Each row holds one of 8 crystals that contain aluminium. The columns give the volume per atom, Fermi velocity and formation energy, calculated with r2SCAN+rVV10 in VASP 6.6.1.

| crystal | volume per atom (Å³) | mean Fermi velocity (×10⁵ m/s) | formation energy (eV/atom) |
|---|---|---|---|
| AlSbAsP (R3m) | 24.41 | 10.00 | 0.105 |
| GaAlAs2 (P4/mmm) | 18.44 | 6.67 | -0.157 |
| TiNbAl2 (Heusler) | 16.27 | 3.67 | -0.195 |
| MnAl (P4/mmm) | 13.25 | 5.10 | -0.326 |
| VAlOs2 (Heusler) | 13.45 | 4.12 | -0.593 |
| Al2Ir (I4/mmm) | 14.09 | 5.68 | -0.771 |
| ScAlAs2 (P4/mmm) | 19.57 | 6.46 | -0.864 |
| YAlAs2 (P4/mmm) | 22.15 | 6.10 | -0.867 |

As a rule, a higher Fermi velocity comes with a larger volume per atom. The trend is clear but not strict. GaAlAs2 and YAlAs2 form an exception. The Fermi velocity of GaAlAs2 is 6.67 ×10⁵ m/s, against 6.10 ×10⁵ m/s for YAlAs2. The volume per atom of GaAlAs2 is 18.44 Å³, which is smaller than the 22.15 Å³ of YAlAs2. Likewise, MnAl runs against the tendency when compared with TiNbAl2. Its Fermi velocity of 5.10 ×10⁵ m/s is higher than the 3.67 ×10⁵ m/s of TiNbAl2. Its volume per atom of 13.25 Å³ is smaller than the 16.27 Å³ of TiNbAl2. The volume per atom ranges from 13.25 Å³ for MnAl to 24.41 Å³ for AlSbAsP.